### Summary of band gap and effective electron mass for crystals that contain boron

Below are 8 crystals that contain boron. Their band gap and effective electron mass were calculated using LDA as implemented in GPAW. All structures were relaxed with r2SCAN before these calculations. The mean atomic mass follows from the formula alone and needs no calculation. Whether each of these crystals can actually be made is not something these calculations show. Some exist only on paper.

| crystal | mean atomic mass (u) | band gap (eV) | electron mass (mₑ) |
|---|---|---|---|
| AlBN2 (Pca2_1) | 16.5 | 4.515 | 0.67 |
| AlAg2BS4 (I-4) | 47.7 | 1.840 | 0.22 |
| Ca2LiMg2B3N6 (Fmmm) | 18.0 | 1.928 | 0.39 |
| GaB5As6 (Pmm2) | 47.8 | 0.307 | 0.29 |
| B2PN (P-4m2) | 16.7 | 1.135 | 0.33 |
| Ca3LiMgB3N6 (R-3m) | 19.1 | 1.997 | 0.40 |
| AlB2PN2 (I-4m2) | 17.9 | 1.058 | 0.34 |
| LiMg4B3N6 (Im-3m) | 15.8 | 1.291 | 0.30 |

At the top end, AlBN2 reaches an effective electron mass of 0.67 mₑ, and at the bottom end AlAg2BS4 has 0.22 mₑ. On the whole, the band gap is larger where the effective electron mass is larger. One exception is AlB2PN2, whose effective electron mass of 0.34 mₑ is larger than the 0.22 mₑ of AlAg2BS4, whilst its band gap, 1.058 eV, is smaller than 1.840 eV.